Here are calculated values for 13 crystals that contain calcium, covering effective hole mass and minimum direct gap, obtained with r2SCAN using the unnamed plane-wave code. The mean atomic mass given in the table is derived from the formula alone.

| crystal | hole mass (mₑ) | mean atomic mass (u) | minimum direct gap (eV) |
|---|---|---|---|
| CaF2 (fluorite) | 2.0 | 26.02 | 8.3 |
| CaZrAl2O6 (P4/mmm) | 0.8 | 28.13 | 2.9 |
| SrCaO4 (I422) | 1.2 | 31.95 | 3.7 |
| Ca2ZnO3 (P-3m1) | 0.9 | 32.26 | 4.0 |
| CaZnO2 (R3m) | 1.5 | 34.36 | 2.1 |
| CaS2 (I4/mmm) | 0.8 | 34.73 | 1.8 |
| Ca3PbF8 (Pm-3m) | 2.3 | 39.95 | 6.1 |
| Ba4CaZr5O15 (Cmmm) | 1.5 | 51.42 | 3.9 |
| CaSiAs2 (I-42d) | 0.3 | 54.50 | 1.8 |
| Ca3GeSe4 (Pmmm) | 0.4 | 63.59 | 1.6 |
| CaCu2Se2 (P-3m1) | 0.3 | 65.02 | 1.2 |
| Ca2Zn3Te3Se2 (R3m) | 0.5 | 81.70 | 1.0 |
| Ba2SrCaLi4Bi4 (C2/m) | 0.2 | 105.50 | 1.0 |

Looking at the effective hole mass, the extremes are Ca3PbF8 at 2.3 mₑ and Ba2SrCaLi4Bi4 at 0.2 mₑ. On the whole, a larger minimum direct gap goes along with a larger effective hole mass in this set. This does not hold for Ca2ZnO3 and CaZnO2: the minimum direct gap of Ca2ZnO3 is larger (4.0 eV compared with 2.1 eV), but its effective hole mass is smaller, 0.9 mₑ against 1.5 mₑ. The 3 crystals that contain selenium have a mean effective hole mass of 0.4 mₑ, against 1.1 mₑ for the rest.